Computed densities of states near the Fermi level, crystals that contain tungsten

The table below gives calculated densities of states near the Fermi level for 13 crystals that contain tungsten, obtained with vdW-DF-cx as implemented in SIESTA. Before these calculations, all geometries had been optimised using rev-vdW-DF2. Mean atomic masses are included for reference and are derived from the formulae, not from the calculations.

| crystal | structure | DOS within 0.2 eV of the Fermi level (states/eV per atom) | mean atomic mass (u) |
|---|---|---|---|
| NbWS4 | P-6m2 | 0.43 | 67.50 |
| WMoBr2N2 | P-6m2 | 0.86 | 77.94 |
| TaWS4 | P-6m2 | 0.39 | 82.17 |
| ReWS4 | P-6m2 | 0.63 | 83.05 |
| WMoP2Br2 | P-6m2 | 0.99 | 83.59 |
| W2SeS3 | P3m1 | 0.32 | 90.47 |
| NbWSe4 | P-6m2 | 0.47 | 98.77 |
| VWTe3Se | P3m1 | 0.29 | 116.09 |
| ZrWTe3Se | P3m1 | 0.32 | 122.81 |
| NbWTe4 | P-6m2 | 0.57 | 131.19 |
| WSnTe4 | P3m1 | 0.57 | 135.49 |
| WMoBi2Br2 | P-6m2 | 1.03 | 142.93 |
| ReWTe4 | P-6m2 | 0.62 | 146.74 |

The values of density of states near the Fermi level span from 0.29 states/eV per atom (VWTe3Se) up to 1.03 states/eV per atom (WMoBi2Br2). Within this table, density of states near the Fermi level and mean atomic mass show no clear relationship. Along NbWS4 0.43 states/eV per atom, NbWSe4 0.47 states/eV per atom, NbWTe4 0.57 states/eV per atom, where one element is swapped for its heavier group neighbour at each step, the density of states near the Fermi level rises steadily.